Computed formation energy, density of states near the Fermi level, degree of spin polarisation near the Fermi level and net spin moment per atom of crystals of space group R3

This table gives the formation energy, density of states near the Fermi level, degree of spin polarisation near the Fermi level and net spin moment per atom of 11 crystals of space group R3. The values come from PBEsol calculations run in VASP 6.6.1.

```
crystal     formation energy (eV/atom)  DOS within 0.2 eV of the Fermi level (states/eV per atom)  degree of spin polarisation (%)  net moment per atom (μB)
CdCuSn2O6                        −1.32                                                        0.3                            99.76                       0.1
TiMn2BiO6                        −1.92                                                        0.4                            99.99                       0.1
TiNiBi2Te6                       −0.18                                                        0.6                            11.22                       0.1
InCo4Ge3                         −0.15                                                        0.8                            49.55                       0.1
Cr2AlCuSe6                       −0.45                                                        0.6                            51.89                       0.5
Cr2AlCuTe6                       −0.15                                                        0.5                            28.05                       0.5
Sc2NiBiO6                        −2.25                                                        0.4                            99.87                       0.1
ZnCo4Ge3                         −0.24                                                        0.7                            41.13                       0.2
AlCo4Ge3                         −0.37                                                        0.7                            48.87                       0.1
Ti2FeNiO6                        −2.22                                                        0.7                           100.00                       0.6
TiFe3O6                          −1.78                                                        0.6                            88.62                       1.0
```

The degree of spin polarisation near the Fermi level and the formation energy tend to move in opposite directions. Where the degree of spin polarisation near the Fermi level is higher, the formation energy is mostly lower. Against the trend, the formation energy of InCo4Ge3 is higher than that of ZnCo4Ge3, at −0.15 eV/atom against −0.24 eV/atom. This holds although the degree of spin polarisation near the Fermi level of InCo4Ge3 is higher, at 49.55 % against 41.13 %. The highest degree of spin polarisation near the Fermi level in the table belongs to Ti2FeNiO6, at 100.00 %. The lowest belongs to TiNiBi2Te6, at 11.22 %.